Calculations with SevenNet-0+D3(BJ) in SevenNet 0.13.0 were carried out for 14 crystals that contain tellurium. The table lists the resulting formation energy and mean nearest-neighbour distance. The mean atomic mass column was taken from the formula, not from the calculations.

| crystal | formation energy (eV/atom) | mean nearest-neighbour distance (Å) | mean atomic mass (u) |
|---|---|---|---|
| Zn2CdHgTe2Se2 (Cmm2) | -0.400 | 2.5771 | 107.11 |
| Mo2TeSe3 (P-6m2) | -0.620 | 2.5685 | 92.74 |
| BaSrTe2O6 (Pm) | -2.050 | 2.0530 | 57.61 |
| Zn5Cd2Te6S (R3m) | -0.406 | 2.6140 | 96.38 |
| GaInTe2 (R3m) | -0.276 | 2.6977 | 109.94 |
| Bi4Sb4Te3Se3S6 (Pm) | -0.302 | 2.7729 | 106.75 |
| Sb3AsTe3Se3 (R3m) | -0.170 | 2.8848 | 105.99 |
| Sb2TeSe (P3m1) | -0.190 | 2.9427 | 112.52 |
| Sb2TeSe2 (R3m) | -0.265 | 2.9120 | 105.81 |
| BiSbTeSe2 (R3m) | -0.288 | 2.8992 | 123.26 |
| Bi3SbTe6 (Pm) | -0.225 | 3.0651 | 151.43 |
| Ga8Te3Se3S2 (Cm) | -0.504 | 2.4531 | 77.60 |
| Sb2As2Te3Se3 (Cm) | -0.139 | 2.7917 | 101.31 |
| WTeSe (R3m) | -0.379 | 2.6054 | 130.14 |

The mean nearest-neighbour distance was largest for Bi3SbTe6 (3.0651 Å) and smallest for BaSrTe2O6 (2.0530 Å). Crystals with a larger mean nearest-neighbour distance generally had a higher formation energy as well. Against the tendency, Sb2TeSe2 shows a larger mean nearest-neighbour distance than Sb2As2Te3Se3 (2.9120 Å vs. 2.7917 Å), while its formation energy is lower (-0.265 eV/atom vs. -0.139 eV/atom).